The formation energy and mean nearest-neighbour distance of crystals that contain selenium

Using PBEsol in Quantum ESPRESSO 7.5, I worked out the formation energy and mean nearest-neighbour distance for 9 crystals that contain selenium, and these calculated values make up the table below. The mean atomic mass is fixed by the formula, so it is not one of the calculated results.

| crystal | formation energy (eV/atom) | mean nearest-neighbour distance (Å) | mean atomic mass (u) |
|---|---|---|---|
| MgHg4Se5 (I-4m2) | -0.389 | 2.632 | 122 |
| Hg6TeSeS4 (P3m1) | -0.148 | 2.577 | 128 |
| Nb2Pd3Se8 (Pbam) | -0.638 | 2.467 | 87 |
| TaAsSe2O2 (Cmmm) | -1.024 | 2.247 | 74 |
| LiSbSe2 (R-3m) | -0.640 | 2.797 | 72 |
| Cd4Te3Se (P6_3mc) | -0.405 | 2.709 | 114 |
| GePbTeSe (R3m) | -0.291 | 2.913 | 122 |
| SrMgSe2 (R-3m) | -1.622 | 2.856 | 67 |
| In4Te2SeS (Fmm2) | -0.317 | 2.825 | 103 |

Of the crystals in the table, Hg6TeSeS4 has the highest formation energy (-0.148 eV/atom) and SrMgSe2 has the lowest formation energy (-1.622 eV/atom). In most cases a higher formation energy goes with a higher mean atomic mass. LiSbSe2 and TaAsSe2O2 are a case where the tendency fails, since LiSbSe2 has the higher formation energy (-0.640 eV/atom compared with -1.024 eV/atom) but a mean atomic mass that is lower (72 u compared with 74 u). For the 4 crystals that contain tellurium, the average formation energy comes to -0.290 eV/atom, against -0.863 eV/atom for the remaining crystals.